The densities of states near the Fermi level listed here for 8 crystals of three elements are calculated values. We obtained them with SCAN in VASP 6.6.1. Before these calculations, all structures had been relaxed with r2SCAN. The mean atomic mass in the table is not a result of the calculations. It follows directly from the formula.

```
crystal  structure  mean atomic mass (u)  DOS within 0.2 eV of the Fermi level (states/eV per atom)
Hg2PbS3      P-3m1                   117                                                      0.130
AlMoB         Cmcm                    45                                                      0.211
Ag2AuSn       P3m1                   133                                                      0.274
Ta4VC5        C2/m                    83                                                      0.324
Zr4NbN5       Immm                    53                                                      0.358
MnCu2Sn       Cmcm                    75                                                      0.402
LaRhAs      I4_1md                   106                                                      0.502
V3W2C5       I-4m2                    58                                                      0.605
```

In this table the density of states near the Fermi level and the mean atomic mass show no clear relation. The highest density of states near the Fermi level here is that of V3W2C5, 0.605 states/eV per atom, and the lowest is that of Hg2PbS3, 0.130 states/eV per atom.